### Calculated lattice parameter a and formation energy of crystals of space group Pmm2 that contain ruthenium

Using Quantum ESPRESSO 7.5 with PBE, I obtained lattice parameter a and formation energy for 12 crystals of space group Pmm2 that contain ruthenium. These are listed in the table.

```
crystal,a (Å),formation energy (eV/atom)
NiCuIrRu,2.686,0.0738
RuWCN,2.834,0.2703
CoRu11,2.714,0.0332
RhRu11,2.722,-0.0017
TaNbIrRu5,3.897,-0.2585
TaNbCoRu5,3.859,-0.1585
RuPC,2.886,0.5310
TiNbAl4CuRu,3.739,-0.3095
Ru11Mo,2.729,-0.0121
TaNbPtRu5,3.903,-0.3009
TaNbRhRu5,3.891,-0.2345
TiNi3Ru3W,3.693,-0.1895
```

Of all the crystals, TaNbPtRu5 has the largest lattice parameter a, at 3.903 Å, and NiCuIrRu has the smallest, at 2.686 Å. As a rule, the lattice parameter a is smaller where the formation energy is higher, though not in every case. RuPC and CoRu11 are an exception. RuPC has the higher formation energy (0.5310 eV/atom against 0.0332 eV/atom). Yet its lattice parameter a is larger, at 2.886 Å against 2.714 Å.